Crystals of two elements with their computed volume per atom and band gap

For 10 crystals of two elements, the table gives the volume per atom and band gap. These are calculated values, obtained with optB86b-vdW in VASP.

```
crystal,volume per atom (Å³),band gap (eV)
RbF (rock salt),22.24,5.7
InP (zinc blende),25.94,0.5
CdSe (zinc blende),29.07,0.4
SiGe (Pm),21.91,0.3
Si5Sn3 (Pm),25.35,0.2
SiGe3 (P3m1),22.86,0.0
V3Ge (Pm-3n),13.22,0.0
AlGa (Cmmm),17.62,0.0
InC (P6_3/mmc),16.37,0.0
WN (NiAs type),10.11,0.0
```

There is a general tendency for a larger band gap to go with a larger volume per atom. Do not expect it to hold for every pair. There are exceptions, RbF among them. Its band gap (5.7 eV) is larger than that of CdSe (0.4 eV), while its volume per atom (22.24 Å³) is smaller than that of CdSe (29.07 Å³).